# Calculated band gap, Young's modulus, elastic constant C33 and Poisson's ratio of crystals of four elements

The table below lists the band gap, Young's modulus, elastic constant C33 and Poisson's ratio of 15 crystals of four elements. All values were calculated with r2SCAN in the unnamed code.

```
crystal      structure  band gap (eV)  Young's modulus (GPa)  C33 (GPa)  Poisson's ratio
Sc2Ga4FeGe2     I4/mmm           0.00                 126.07     178.71            0.286
Al5GaAs3N3        P3m1           0.00                 137.32     208.08            0.289
Ta2NbVC2          P3m1           0.00                 332.18     474.33            0.278
CoNi2IrSi8        R-3m           0.00                 190.96     324.68            0.321
HfTiPC          P4/mmm           0.00                 300.63     462.30            0.216
Nb2WCN2           P3m1           0.00                 576.17     826.34            0.224
Ta2VMoC2          P3m1           0.00                 344.28     484.51            0.281
MgZr2As3Cl      P4/mmm           0.00                 123.01     195.07            0.262
Ta2NbSiC4         P3m1           0.00                 231.87     346.99            0.318
LaZnSbO         P4/nmm           0.20                  44.14      84.13            0.389
AlIn3Sb3P          R3m           0.52                  68.75      98.97            0.278
MgCdHgSe3         P3m1           0.66                  41.66      79.23            0.362
Ba8Sb4H2O       I4/mmm           0.96                  54.08      70.95            0.242
Rb2KTa3O9         P3m1           2.83                 118.92     276.03            0.362
K3NaSe2O8        P-3m1           4.70                  51.86      82.98            0.248
```

Of the crystals in the table, Nb2WCN2 has the highest Young's modulus, at 576.17 GPa, and MgCdHgSe3 has the lowest, at 41.66 GPa. The Young's modulus and the elastic constant C33 mostly move in the same direction. A crystal with a higher Young's modulus usually also has a higher elastic constant C33.

One exception: Sc2Ga4FeGe2 has a higher Young's modulus than Rb2KTa3O9 (126.07 GPa against 118.92 GPa), while the elastic constant C33 of Sc2Ga4FeGe2 is lower (178.71 GPa against 276.03 GPa). Averaged over the 5 crystals that contain carbon, the Young's modulus is 357.03 GPa, compared with 95.68 GPa for the rest.